Covered here: 9 crystals that contain lead, each with its effective hole mass and band gap as calculated by PBE in CP2K. Relaxation of the structures had been done with PBEsol ahead of these runs.

| crystal | structure | hole mass (mₑ) | band gap (eV) |
|---|---|---|---|
| GePbTeS | R3m | 0.108 | 0.4 |
| ZrTi2Pb3O9 | P4mm | 0.486 | 1.5 |
| ZrHfTi2Pb4O12 | I4mm | 0.515 | 1.7 |
| ZrSnPb2O6 | I4mm | 0.623 | 2.3 |
| Hf2Si3PbN8 | C2 | 1.872 | 1.6 |
| PbZrO3 | P4mm | 0.546 | 2.1 |
| Hg2Pb2SeS3 | P3m1 | 0.227 | 0.3 |
| CaHf2PbO6 | Amm2 | 0.584 | 3.2 |
| Zn5PbS6 | P3m1 | 0.551 | 0.5 |

At 1.872 mₑ, the effective hole mass of Hf2Si3PbN8 is the largest listed. GePbTeS sits at the other end with 0.108 mₑ. Crystals with a larger effective hole mass mostly have a larger band gap as well, though not without exceptions. For Hf2Si3PbN8 (effective hole mass 1.872 mₑ, band gap 1.6 eV) and PbZrO3 (effective hole mass 0.546 mₑ, band gap 2.1 eV), the tendency fails: the larger effective hole mass belongs to Hf2Si3PbN8, yet its band gap is smaller. For PbZrO3 and Zn5PbS6, the effective hole mass hardly differs (0.546 mₑ against 0.551 mₑ), while the band gap does (2.1 eV against 0.5 eV).